### Calculated mean nearest-neighbour distance and electron affinity of sheets that contain hafnium

Listed are 13 sheets that contain hafnium with their mean nearest-neighbour distance and electron affinity, each calculated with PBEsol in CP2K.

```
crystal,mean nearest-neighbour distance (Å),electron affinity (eV)
HfO2,2.0800,3.2
ZrHf2S6,2.5266,5.4
Hf4SeS7,2.5332,5.2
ZrHfSeS3,2.5490,5.4
Hf4Se3S5,2.5530,5.3
Zr2Hf2Se3S5,2.5635,5.4
HfPtSe4,2.5677,4.9
ZrHfSe2S2,2.5770,5.3
ZrHf2Se3S3,2.5771,5.4
Hf4Se5S3,2.5790,5.2
HfTeS,2.6593,5.3
ZrHf4Se10,2.6603,5.2
ZrHfSe4,2.6651,5.3
```

No clear relation between mean nearest-neighbour distance and electron affinity emerges from the table. The mean nearest-neighbour distance of ZrHfSe4, 2.6651 Å, is the largest in the table, and that of HfO2, 2.0800 Å, is the smallest.